Table of distance to the site's neighbours and change in volume per atom for point defects in crystals that contain carbon

We calculated the distance to the site's neighbours and change in volume per atom of 7 point defects in crystals that contain carbon with rVV10 in the unnamed plane-wave code, and the table summarizes the results.

| crystal | crystal structure | defect | mean distance to neighbours (Å) | change in volume (%) |
|---|---|---|---|---|
| SrC2 | I4/mmm | Y-doped, cell of 24 atoms | 2.76 | -4.5 |
| C | Fmmm | O-doped, cell of 48 atoms | 1.49 | -0.2 |
| B2TeC | R3m | Se-doped, cell of 28 atoms | 2.01 | -1.5 |
| SnC | P6_3mc | 25% V, +0.8% biaxial strain in the (0001) plane | 2.07 | -4.3 |
| HgCN2 | P2_1/c | Ge-doped, cell of 32 atoms | 1.98 | 5.4 |
| GeSn6C5 | P3m1 | 16.7% Ga | 2.11 | -3.7 |
| Ti2Te2C | I4/mmm | P-doped, cell of 25 atoms | 2.49 | -1.3 |

The distance to the site's neighbours and the change in volume per atom tend to move in opposite directions here: a larger distance to the site's neighbours usually comes with a smaller change in volume per atom. The trend does not hold for P-doped Ti2Te2C and SnC with 25% V. The distance to the site's neighbours is 2.49 Å for P-doped Ti2Te2C and 2.07 Å for SnC with 25% V, while the change in volume per atom is -1.3 % and -4.3 % respectively, so the change in volume per atom of P-doped Ti2Te2C is larger. The change in volume per atom is largest for Ge-doped HgCN2 (5.4 %) and smallest for Y-doped SrC2 (-4.5 %). With distances to the site's neighbours of 2.01 Å and 1.98 Å, Se-doped B2TeC and Ge-doped HgCN2 are hardly different in this respect. Their changes in volume per atom, -1.5 % and 5.4 %, are clearly apart.